The table covers 12 crystals of space group I4/m. For each one it lists the volume per atom, formation energy and maximum zone-centre phonon frequency without LO shift, as calculated in VASP with PBE.

```
crystal    volume per atom (Å³)  formation energy (eV/atom)  max. phonon at Γ, no LO shift (cm⁻¹)
Tl2Te5                     37.7                     -0.0325                                 143.0
YIn4N5                     13.4                     -0.1100                                 515.4
Ga2Te5                     33.4                     -0.2377                                 219.4
HfTi4N5                    10.1                     -1.7263                                 601.8
MgMoPb2O6                  12.9                     -1.8294                                 753.3
Sr2SnPbO6                  14.6                     -1.9490                                 646.1
Sr2TiPbO6                  13.7                     -2.4046                                 698.3
HfTiPb2O6                  13.3                     -2.4358                                 774.6
Sr2MgMoO6                  12.6                     -2.6717                                 780.3
Sr2ZrSnO6                  14.0                     -2.7793                                 750.8
Sr2HfTiO6                  13.1                     -3.2738                                 795.9
Zr4HfO10                   11.1                     -3.4065                                 641.3
```

In most cases, going to a crystal with a higher formation energy brings a lower maximum zone-centre phonon frequency without LO shift. MgMoPb2O6 and Zr4HfO10 run against this: MgMoPb2O6 has the higher formation energy (-1.8294 eV/atom against -3.4065 eV/atom), yet its maximum zone-centre phonon frequency without LO shift is higher (753.3 cm⁻¹ against 641.3 cm⁻¹).

Calculations of this kind do not show whether all of these crystals can be made. Some of them exist only on paper.